The values below were calculated, not measured. They cover energy above the bulk and density of states near the Fermi level for 9 single layers and were obtained with PBE+D3(BJ) in Quantum ESPRESSO.

```
crystal     energy above the bulk (J/m²)  DOS within 0.2 eV of the Fermi level (states/eV per atom)
CuBrCl                               0.3                                                        0.9
AlSb                                 0.6                                                        0.5
CdGe2SnTe2                           0.7                                                        0.5
LaI2                                 0.3                                                        0.4
MgSnI2O2                             0.4                                                        0.4
LaCI                                 0.3                                                        0.3
InPN2                                0.4                                                        0.2
GaAuS2                               0.5                                                        0.2
Hg2PBr                               0.3                                                        0.1
```

In this set, energy above the bulk and density of states near the Fermi level appeared unrelated. At the top of the range in density of states near the Fermi level stood CuBrCl with 0.9 states/eV per atom, and at the bottom Hg2PBr with 0.1 states/eV per atom.